The table below gives the electron affinity, surface energy, ionisation energy and band gap of 6 films with (110) faces that contain antimony. All values were obtained from PBE calculations carried out in Quantum ESPRESSO.

| crystal | crystal structure | film | electron affinity (eV) | surface energy (J/m²) | ionisation energy (eV) | band gap (eV) |
|---|---|---|---|---|---|---|
| AlSb(110) | zinc blende | 13.2 Å | 4.113 | 0.5 | 4.824 | 0.7 |
| Ba2AgSb(110) | Heusler | 14.8 Å | 2.702 | 0.4 | 2.945 | 0.2 |
| Ga2SbP(110) | Pmn2_1 | 10.7 Å | 3.936 | 0.4 | 4.828 | 0.9 |
| GaSb(110) | zinc blende | 4.4 Å | 3.903 | 0.4 | 4.821 | 0.9 |
| InSb(110) | zinc blende | 18.8 Å | 4.261 | 0.4 | 4.513 | 0.3 |
| AlInSbAs(110) | P222_1 | 4.4 Å | 3.869 | 0.4 | 5.148 | 1.3 |

The largest band gap in the table is that of AlInSbAs(110) (1.3 eV), and the smallest is that of Ba2AgSb(110) (0.2 eV). Broadly speaking, the band gap follows the ionisation energy: where one is higher, the other is usually larger. The comparison of AlSb(110) with GaSb(110) runs counter to this trend. Although AlSb(110) has the higher ionisation energy of the two (4.824 eV against 4.821 eV), its band gap is smaller (0.7 eV against 0.9 eV).